## Electron affinity, band gap and ionisation energy of films with (10-10) faces

The table lists the electron affinity, band gap and ionisation energy of 12 films with (10-10) faces, calculated with HSE06@PBE in GPAW. Relaxed structures from PBE served as input for the calculations reported here.

```
crystal            crystal structure                     film  electron affinity (eV)  band gap (eV)  ionisation energy (eV)
MgS(10-10)                    P6_3mc                    3.5 Å                   3.369            2.1                     5.4
SiGe(10-10)                     R-3m          4.6 Å, H-capped                   2.743            2.8                     5.5
AlGa2In3N6(10-10)               P31m                    5.1 Å                   4.484            1.6                     6.1
KAlMo2O8(10-10)                P-3m1                    9.7 Å                   5.424            2.1                     7.6
Li4BrCl3(10-10)                    –  14 Å, Br at the surface                   1.765            5.9                     7.7
InP(10-10)                  wurtzite                   14.6 Å                   4.112            1.4                     5.5
CdSe(10-10)                 wurtzite                    7.6 Å                   4.235            2.1                     6.3
Li4ICl3(10-10)                     –   14 Å, I at the surface                   1.974            4.3                     6.3
CdTe(10-10)                 wurtzite                    4.0 Å                   3.464            2.4                     5.8
CaLiAs(10-10)                  P-62m                   18.6 Å                   1.889            1.5                     3.3
LuF3(10-10)                    P-3m1                    6.7 Å                   1.688            9.5                    11.2
ZnS(10-10)                         –   10 Å, S at the surface                   3.487            3.3                     6.8
```

Of all entries, LuF3(10-10) has the largest band gap, at 9.5 eV, and InP(10-10) the smallest, at 1.4 eV. Crystals with a larger band gap tend to have a higher ionisation energy as well. One deviation is found for SiGe(10-10) and KAlMo2O8(10-10). The band gap is 2.8 eV for SiGe(10-10) and 2.1 eV for KAlMo2O8(10-10), while the ionisation energy is 5.5 eV and 7.6 eV, so the ionisation energy of SiGe(10-10) is lower despite its larger band gap.